## Computed values of outward shift of the neighbours and maximum gap near the Fermi level across point defects in crystals that contain aluminium

This section reports calculated outward shift of the neighbours and maximum gap near the Fermi level for 7 point defects in crystals that contain aluminium. All values were obtained with PBEsol as implemented in the unnamed plane-wave code.

```
crystal     crystal structure                                     defect  mean outward shift of neighbours (Å)  max. gap near the Fermi level (eV)
AlGaIn2O6               P-6m2        Ga-on-In antisite, cell of 30 atoms                                 −0.13                               1.704
Ga3AlN4                  P3m1  N vacancy (site 3 of 4), cell of 31 atoms                                 −0.07                               1.834
AlIn3S6                    R3  S vacancy (site 1 of 2), cell of 29 atoms                                 −0.07                               0.701
AlGa3In2N6               P3m1  N vacancy (site 1 of 6), cell of 47 atoms                                 −0.04                               0.713
RbKAl2F8                 Cmmm  F vacancy (site 1 of 3), cell of 23 atoms                                 −0.01                               4.949
GaAlP2                    R3m               Ga vacancy, cell of 27 atoms                                  0.00                               0.294
Cs2AlAgCl6              Fm-3m        Ag-on-Al antisite, cell of 40 atoms                                  0.23                               1.587
```

The outward shift of the neighbours and the maximum gap near the Fermi level do not appear to be related in any systematic way here. The 3 crystals that contain indium have a mean outward shift of the neighbours of −0.08 Å, compared with 0.04 Å for the remaining ones.